## Calculated formation energy, mean nearest-neighbour distance and density for crystals that contain cobalt

The formation energy, mean nearest-neighbour distance and density shown here were obtained from PBEsol calculations in VASP for 18 crystals that contain cobalt. The mean atomic mass followed from the formula and was therefore not one of the calculated results.

```json
[
  {"crystal": "NaCoO2 (P-3m1)", "formation energy (eV/atom)": -1.3511, "mean nearest-neighbour distance (Å)": 2.0316, "density (g/cm³)": 5.0, "mean atomic mass (u)": 28},
  {"crystal": "Co3O4 (Fd-3m)", "formation energy (eV/atom)": -1.1083, "mean nearest-neighbour distance (Å)": 1.8994, "density (g/cm³)": 6.3, "mean atomic mass (u)": 34},
  {"crystal": "Co2Ni3Si10 (R-3m)", "formation energy (eV/atom)": -0.5275, "mean nearest-neighbour distance (Å)": 2.2838, "density (g/cm³)": 5.0, "mean atomic mass (u)": 38},
  {"crystal": "CoNiSi2 (Pmn2_1)", "formation energy (eV/atom)": -0.6247, "mean nearest-neighbour distance (Å)": 2.2558, "density (g/cm³)": 6.2, "mean atomic mass (u)": 43},
  {"crystal": "Al2CoCu (P2_1)", "formation energy (eV/atom)": -0.3906, "mean nearest-neighbour distance (Å)": 2.3946, "density (g/cm³)": 5.9, "mean atomic mass (u)": 44},
  {"crystal": "La2VCoO6 (P4/mmm)", "formation energy (eV/atom)": -2.7100, "mean nearest-neighbour distance (Å)": 2.0586, "density (g/cm³)": 7.2, "mean atomic mass (u)": 48},
  {"crystal": "CoNiOsSi6 (P3m1)", "formation energy (eV/atom)": -0.4188, "mean nearest-neighbour distance (Å)": 2.3188, "density (g/cm³)": 6.5, "mean atomic mass (u)": 53},
  {"crystal": "Al2CoAg (Heusler)", "formation energy (eV/atom)": -0.2149, "mean nearest-neighbour distance (Å)": 2.5982, "density (g/cm³)": 6.8, "mean atomic mass (u)": 55},
  {"crystal": "Co3Ni (Cu3Au type)", "formation energy (eV/atom)": 0.0047, "mean nearest-neighbour distance (Å)": 2.4481, "density (g/cm³)": 9.4, "mean atomic mass (u)": 59},
  {"crystal": "ZrCoSiGe (Pm)", "formation energy (eV/atom)": -0.4528, "mean nearest-neighbour distance (Å)": 2.4224, "density (g/cm³)": 6.9, "mean atomic mass (u)": 63},
  {"crystal": "Al6CoPtRu4 (P4/mmm)", "formation energy (eV/atom)": -0.7164, "mean nearest-neighbour distance (Å)": 2.5458, "density (g/cm³)": 8.7, "mean atomic mass (u)": 68},
  {"crystal": "Zr2CoCu (Pm)", "formation energy (eV/atom)": -0.2534, "mean nearest-neighbour distance (Å)": 2.6238, "density (g/cm³)": 7.7, "mean atomic mass (u)": 76},
  {"crystal": "HfCoRuSi2 (Cmme)", "formation energy (eV/atom)": -0.7732, "mean nearest-neighbour distance (Å)": 2.3864, "density (g/cm³)": 9.3, "mean atomic mass (u)": 79},
  {"crystal": "Co4Ru2WMo (Amm2)", "formation energy (eV/atom)": -0.1009, "mean nearest-neighbour distance (Å)": 2.5187, "density (g/cm³)": 12.4, "mean atomic mass (u)": 90},
  {"crystal": "Fe2CoPt (Pmm2)", "formation energy (eV/atom)": -0.0746, "mean nearest-neighbour distance (Å)": 2.5529, "density (g/cm³)": 12.5, "mean atomic mass (u)": 91},
  {"crystal": "Hf3Co3Si2Ge (P-6)", "formation energy (eV/atom)": -0.8175, "mean nearest-neighbour distance (Å)": 2.4891, "density (g/cm³)": 10.9, "mean atomic mass (u)": 93},
  {"crystal": "CoAu2PtSi4 (Pm)", "formation energy (eV/atom)": -0.3112, "mean nearest-neighbour distance (Å)": 2.3734, "density (g/cm³)": 10.6, "mean atomic mass (u)": 95},
  {"crystal": "NbCoIrRu (Pmmm)", "formation energy (eV/atom)": -0.3403, "mean nearest-neighbour distance (Å)": 2.6601, "density (g/cm³)": 13.6, "mean atomic mass (u)": 111}
]
```

- Crystals with a larger mean nearest-neighbour distance tended to have a higher formation energy as well.
- The trend was broken by Al6CoPtRu4 and CoAu2PtSi4: although the mean nearest-neighbour distance of Al6CoPtRu4 (2.5458 Å) was larger than that of CoAu2PtSi4 (2.3734 Å), its formation energy (−0.7164 eV/atom) was lower than that of CoAu2PtSi4 (−0.3112 eV/atom).
- Although the mean nearest-neighbour distance of NaCoO2 (2.0316 Å) was very close to that of La2VCoO6 (2.0586 Å), the formation energy was clearly different: −1.3511 eV/atom for NaCoO2 and −2.7100 eV/atom for La2VCoO6.
- Of all the crystals in the table, Co3Ni had the highest formation energy (0.0047 eV/atom), and La2VCoO6 had the lowest formation energy (−2.7100 eV/atom).
- For the 3 crystals that contain oxygen, the mean formation energy came to −1.7231 eV/atom, compared with −0.4008 eV/atom for all the others.